## Results for films that contain zinc: mean nearest-neighbour distance, surface energy, band gap and electron affinity

Here we collect 18 films that contain zinc and their mean nearest-neighbour distance, surface energy, band gap and electron affinity. Every value was calculated with PBEsol, using the unnamed code.

<table>
<tr><th>crystal</th><th>crystal structure</th><th>film</th><th>mean nearest-neighbour distance (Å)</th><th>surface energy (J/m²)</th><th>band gap (eV)</th><th>electron affinity (eV)</th></tr>
<tr><td>ZnCd4Te4Se(100)</td><td>I-4m2</td><td>6.7 Å</td><td>2.674</td><td>0.31</td><td>1.3</td><td>3.942</td></tr>
<tr><td>Zn2CdTe3(100)</td><td>I-4m2</td><td>6.6 Å</td><td>2.632</td><td>0.32</td><td>1.4</td><td>3.730</td></tr>
<tr><td>Sr2ZnAsP(110)</td><td>Cmc2_1</td><td>12.2 Å</td><td>2.613</td><td>0.95</td><td>0.7</td><td>2.009</td></tr>
<tr><td>BaZn2P2(100)</td><td>I4/mmm</td><td>7.9 Å</td><td>2.517</td><td>0.88</td><td>0.2</td><td>3.597</td></tr>
<tr><td>Zn2GeSnAs4(100)</td><td>I-4</td><td>8.6 Å</td><td>2.448</td><td>0.84</td><td>0.2</td><td>4.674</td></tr>
<tr><td>Zn4CdTeSe4(11-20)</td><td>R3m</td><td>8.2 Å</td><td>2.443</td><td>0.27</td><td>1.6</td><td>3.880</td></tr>
<tr><td>ZnInAsSe(11-20)</td><td>R3m</td><td>4.2 Å</td><td>2.436</td><td>0.38</td><td>1.8</td><td>3.543</td></tr>
<tr><td>Mg2ZnSe2S(100)</td><td>Cmc2_1</td><td>6.2 Å</td><td>2.430</td><td>0.54</td><td>2.6</td><td>3.247</td></tr>
<tr><td>CaZnBiF(100)</td><td>P4/nmm</td><td>4.2 Å</td><td>2.408</td><td>0.40</td><td>0.2</td><td>2.895</td></tr>
<tr><td>Zn5Te3S2(11-20)</td><td>R3m</td><td>4.1 Å</td><td>2.372</td><td>0.24</td><td>2.6</td><td>3.043</td></tr>
<tr><td>Mg2Zn4Te3S3(010)</td><td>Cm</td><td>6.2 Å</td><td>2.365</td><td>0.26</td><td>2.4</td><td>3.414</td></tr>
<tr><td>Zn5TeSe2S2(010)</td><td>Imm2</td><td>4.0 Å</td><td>2.324</td><td>0.34</td><td>1.9</td><td>3.334</td></tr>
<tr><td>Zn2CdHgS4(11-20)</td><td>P3m1</td><td>5.9 Å</td><td>2.320</td><td>0.36</td><td>2.0</td><td>4.021</td></tr>
<tr><td>ZnS(11-20)</td><td>P6_3mc</td><td>5.7 Å</td><td>2.262</td><td>0.54</td><td>2.7</td><td>3.470</td></tr>
<tr><td>Zn4CdS5(11-20)</td><td>R3m</td><td>3.8 Å</td><td>2.260</td><td>0.39</td><td>2.6</td><td>3.497</td></tr>
<tr><td>ZnGa2S4(101)</td><td>I-42m</td><td>4.6 Å</td><td>2.186</td><td>0.61</td><td>2.1</td><td>4.201</td></tr>
<tr><td>ZnBeS2(11-20)</td><td>R3m</td><td>7.2 Å</td><td>2.106</td><td>0.52</td><td>3.0</td><td>3.267</td></tr>
<tr><td>Mg3Zn2CdO6(10-10)</td><td>P31m</td><td>5.0 Å</td><td>1.915</td><td>1.22</td><td>2.1</td><td>3.869</td></tr>
</table>

The mean nearest-neighbour distance ranges from 1.915 Å for Mg3Zn2CdO6(10-10) up to 2.674 Å for ZnCd4Te4Se(100). On the whole, the mean nearest-neighbour distance and the band gap move in opposite directions: a larger mean nearest-neighbour distance tends to come with a smaller band gap. Mg2ZnSe2S(100) and Zn2CdHgS4(11-20) go the other way. Although the mean nearest-neighbour distance of Mg2ZnSe2S(100) (2.430 Å) is larger than that of Zn2CdHgS4(11-20) (2.320 Å), the band gap of Mg2ZnSe2S(100) (2.6 eV) is larger than that of Zn2CdHgS4(11-20) (2.0 eV). Compare Mg2ZnSe2S(100) and CaZnBiF(100). Their mean nearest-neighbour distances are close, 2.430 Å and 2.408 Å, while their band gaps are clearly apart, 2.6 eV and 0.2 eV.